For 16 point defects in crystals that contain oxygen we computed the maximum atomic spin moment and maximum gap near the Fermi level with LDA in CP2K, and the results are collected in the table. Before these calculations, the structures had already been relaxed with PBEsol.

```
crystal    crystal structure                                                                       defect  max. spin moment of an atom (μB)  max. gap near the Fermi level (eV)
ScAl3O6                   R3                                                 Sc vacancy, cell of 39 atoms                              0.50                                 4.6
Al3InO6                   R3                                                   Zn-doped, cell of 40 atoms                              0.10                                 3.7
ZrO2                I4_1/amd                                                 Zr vacancy, cell of 29 atoms                              0.66                                 3.4
Y3ScO6                  P3m1                                                   Cl-doped, cell of 30 atoms                              0.20                                 3.4
Mg2ZnO3                P-3m1         Zn vacancy, +3% biaxial strain in the (0001) plane, cell of 23 atoms                              0.24                                 2.9
Al3GaO6                   Cm                                    close pair of N dopants, cell of 30 atoms                              0.97                                 2.8
TiSiO4                    P2                                                    N-doped, cell of 36 atoms                              0.86                                 2.7
MgAl2O4                  R3m                                                   Hg-doped, cell of 28 atoms                              0.27                                 2.6
ScGaBi2O6                 R3                                                   Ge-doped, cell of 40 atoms                              0.48                                 1.8
LaCO                    C2/m                                                    B-doped, cell of 24 atoms                              0.51                                 1.8
TiGeO3                     –                                                              16.7% Sb, sheet                              0.15                                 1.6
Ti3GeO8                 C222                                                                      12.5% N                              0.72                                 1.3
AlFeBi2O6                 R3                            Al-on-Bi antisite (site 2 of 2), cell of 40 atoms                              4.08                                 0.8
ScInCu2O4              P-3m1  Cu-on-In antisite, −1% biaxial strain in the (0001) plane, cell of 32 atoms                              0.00                                 0.8
ZnSnO3                   R-3                                                   Bi-doped, cell of 40 atoms                              0.19                                 0.7
ScFeBi2O6                 R3                                                   Mn-doped, cell of 40 atoms                              4.08                                 0.6
```

The maximum gap near the Fermi level does not follow the maximum atomic spin moment in any clear way across these crystals. If we split the table into the 3 crystals that contain bismuth and the rest, the mean maximum atomic spin moment comes out at 2.88 μB and 0.41 μB respectively.